Using VASP at the PBEsol level, we have calculated the maximum gap near the Fermi level and distance to the site's neighbours of 15 nitrogen-doped crystals that contain oxygen. The results are collected in the table below.

```json
[
  {"crystal": "NiO", "crystal structure": "R-3m", "defect": "N-doped, cell of 28 atoms", "max. gap near the Fermi level (eV)": 0.27, "mean distance to neighbours (Å)": 1.9516},
  {"crystal": "TiSi3O8", "crystal structure": "Immm", "defect": "N-doped, cell of 36 atoms", "max. gap near the Fermi level (eV)": 0.74, "mean distance to neighbours (Å)": 1.8566},
  {"crystal": "La2O3", "crystal structure": "P6/mmm", "defect": "N-doped, +2% biaxial strain in the (0001) plane, cell of 30 atoms", "max. gap near the Fermi level (eV)": 0.75, "mean distance to neighbours (Å)": 2.5160},
  {"crystal": "LiO", "crystal structure": "P-62m", "defect": "N-doped, cell of 36 atoms", "max. gap near the Fermi level (eV)": 0.89, "mean distance to neighbours (Å)": 1.4105},
  {"crystal": "WSb2O6", "crystal structure": "P-1", "defect": "N-doped, cell of 36 atoms", "max. gap near the Fermi level (eV)": 0.99, "mean distance to neighbours (Å)": 1.7998},
  {"crystal": "MgZn3O4", "crystal structure": "P3m1", "defect": "N-doped, cell of 32 atoms", "max. gap near the Fermi level (eV)": 0.99, "mean distance to neighbours (Å)": 1.9325},
  {"crystal": "ScAl2GaO6", "crystal structure": "Imm2", "defect": "N-doped, cell of 40 atoms", "max. gap near the Fermi level (eV)": 1.19, "mean distance to neighbours (Å)": 1.9859},
  {"crystal": "Ba2ScTaO6", "crystal structure": "Pmm2", "defect": "N-doped, cell of 40 atoms", "max. gap near the Fermi level (eV)": 1.53, "mean distance to neighbours (Å)": 1.9728},
  {"crystal": "SnSiO4", "crystal structure": "C222_1", "defect": "N-doped, cell of 24 atoms", "max. gap near the Fermi level (eV)": 1.64, "mean distance to neighbours (Å)": 1.7650},
  {"crystal": "SiBi12O20", "crystal structure": "I23", "defect": "N-doped, cell of 33 atoms", "max. gap near the Fermi level (eV)": 2.07, "mean distance to neighbours (Å)": 2.2364},
  {"crystal": "Zr2HfTiO8", "crystal structure": "Pm", "defect": "N-doped, cell of 24 atoms", "max. gap near the Fermi level (eV)": 2.33, "mean distance to neighbours (Å)": 2.0312},
  {"crystal": "LaNbO4", "crystal structure": "C2/c", "defect": "N-doped, cell of 24 atoms", "max. gap near the Fermi level (eV)": 2.46, "mean distance to neighbours (Å)": 1.9138},
  {"crystal": "Mg2SO", "crystal structure": "P4/mmm", "defect": "N-doped, +0.5% biaxial strain in the (001) plane, cell of 32 atoms", "max. gap near the Fermi level (eV)": 3.08, "mean distance to neighbours (Å)": 2.1651},
  {"crystal": "Li3PO4", "crystal structure": "Pmn2_1", "defect": "N-doped, cell of 32 atoms", "max. gap near the Fermi level (eV)": 4.35, "mean distance to neighbours (Å)": 1.6223},
  {"crystal": "LiAlO2", "crystal structure": "R-3m", "defect": "N-doped, −0.75% biaxial strain in the (0001) plane, cell of 28 atoms", "max. gap near the Fermi level (eV)": 5.52, "mean distance to neighbours (Å)": 2.0199}
]
```

For the crystals listed, knowledge of the maximum gap near the Fermi level gives little indication of the distance to the site's neighbours. Of the crystals considered, N-doped LiAlO2 has the largest maximum gap near the Fermi level, at 5.52 eV, whereas N-doped NiO has the smallest, at 0.27 eV. Comparing N-doped TiSi3O8 with N-doped La2O3, the maximum gap near the Fermi level is almost unchanged (0.74 eV and 0.75 eV), yet the distance to the site's neighbours separates them clearly, with 1.8566 Å and 2.5160 Å. The mean maximum gap near the Fermi level is 3.59 eV for the 3 crystals that contain lithium and 1.50 eV for all others.